## Calculated elastic constant C11 and shear modulus of crystals of three elements

The calculations covered 17 crystals of three elements. They were done in SevenNet with SevenNet-0. The table records the elastic constant C11 and shear modulus for each.

| crystal | structure | C11 (GPa) | shear modulus (GPa) |
|---|---|---|---|
| FeAuSe2 | R3m | 48.8 | 10 |
| VMnBi2 | P-3m1 | 73.6 | 20 |
| Cd6SeS5 | P3m1 | 63.6 | 12 |
| Cr2MoN3 | P-3m1 | 338.9 | 33 |
| TaFe8W3 | P3m1 | 355.4 | 78 |
| TaW2N3 | P-6m2 | 511.1 | 94 |
| Zn2SnF6 | P-62m | 99.0 | 20 |
| HfNbO4 | I4_1/amd | 396.2 | 74 |
| NaInSe | P4/mmm | 21.3 | 7 |
| Sr2SbF | P4/mmm | 58.0 | 16 |
| Sc3AlN4 | Pm-3m | 379.3 | 122 |
| Fe3Co2Pd | P-3m1 | 227.8 | 52 |
| CsSb2Se6 | Fd-3m | 40.6 | 2 |
| Al2CuAg | R3m | 136.2 | 30 |
| CoMoSi | half-Heusler | 243.2 | 25 |
| CoNi2Sn6 | P-3m1 | 109.4 | 20 |
| TiCrC2 | R-3m | 368.3 | 104 |

The elastic constant C11 was highest for TaW2N3 (511.1 GPa) and lowest for NaInSe (21.3 GPa). Shear modulus and elastic constant C11 tended to rise together. A higher shear modulus usually came with a higher elastic constant C11. An exception appeared with Sc3AlN4. Its shear modulus of 122 GPa exceeded the 94 GPa of TaW2N3. Its elastic constant C11 of 379.3 GPa was nonetheless lower than that of TaW2N3, which was 511.1 GPa.